The table below lists the volume per atom and density of 10 crystals of the NiAs type, calculated with PBE in the unnamed plane-wave code. Unlike the other columns, the mean atomic mass comes from the chemical formula, not from the calculations.

| crystal | volume per atom (Å³) | mean atomic mass (u) | density (g/cm³) |
|---|---|---|---|
| CdS | 21.22 | 72.23 | 5.65 |
| NiSi | 12.87 | 43.39 | 5.60 |
| AlN | 8.62 | 20.49 | 3.95 |
| CaSe | 26.82 | 59.52 | 3.69 |
| KI | 46.42 | 83.00 | 2.97 |
| KBr | 37.83 | 59.50 | 2.61 |
| KF | 19.97 | 29.05 | 2.42 |
| LiCl | 17.05 | 21.20 | 2.06 |
| KCl | 32.57 | 37.27 | 1.90 |
| NaH | 14.25 | 12.00 | 1.40 |

Compare the mean atomic mass and volume per atom columns: a higher mean atomic mass tends to go with a larger volume per atom. Not every pair follows this. For CdS and KBr the mean atomic mass is 72.23 u and 59.50 u, and the volume per atom is 21.22 Å³ and 37.83 Å³, so CdS has the higher mean atomic mass but the smaller volume per atom.